We begin with a table of 8 crystals of space group P6/mmm and their density of states near the Fermi level, Fermi velocity and volume per atom. The values come from calculations with revTPSS, carried out in VASP. The mean atomic mass follows from the formula alone, so it is not among the calculated results.

<table>
<tr><th>crystal</th><th>DOS within 0.2 eV of the Fermi level (states/eV per atom)</th><th>mean Fermi velocity (×10⁵ m/s)</th><th>mean atomic mass (u)</th><th>volume per atom (Å³)</th></tr>
<tr><td>CdBi2</td><td>0.60</td><td>8.904</td><td>176.79</td><td>28.998</td></tr>
<tr><td>NbAu2</td><td>0.33</td><td>6.036</td><td>162.28</td><td>16.914</td></tr>
<tr><td>Zr</td><td>0.98</td><td>3.320</td><td>91.22</td><td>22.584</td></tr>
<tr><td>SrGa2</td><td>0.44</td><td>5.464</td><td>75.69</td><td>25.310</td></tr>
<tr><td>WB2</td><td>0.45</td><td>7.390</td><td>68.49</td><td>8.725</td></tr>
<tr><td>Ti</td><td>0.89</td><td>2.241</td><td>47.87</td><td>16.698</td></tr>
<tr><td>MoB2</td><td>0.49</td><td>6.465</td><td>39.19</td><td>8.684</td></tr>
<tr><td>ScB2</td><td>0.30</td><td>6.218</td><td>22.19</td><td>9.942</td></tr>
</table>

The volume per atom ranges from 8.684 Å³ for MoB2 to 28.998 Å³ for CdBi2. If we compare the volume per atom with the mean atomic mass, we see a general tendency for a larger volume per atom to come with a higher mean atomic mass. The tendency is not without exceptions. Compare SrGa2 with NbAu2: the volume per atom of SrGa2, 25.310 Å³, is larger than the 16.914 Å³ of NbAu2, and yet the mean atomic mass of SrGa2, 75.69 u, is lower than that of NbAu2, 162.28 u. On average, the volume per atom is 9.117 Å³ for the 3 crystals that contain boron and 22.101 Å³ for the rest.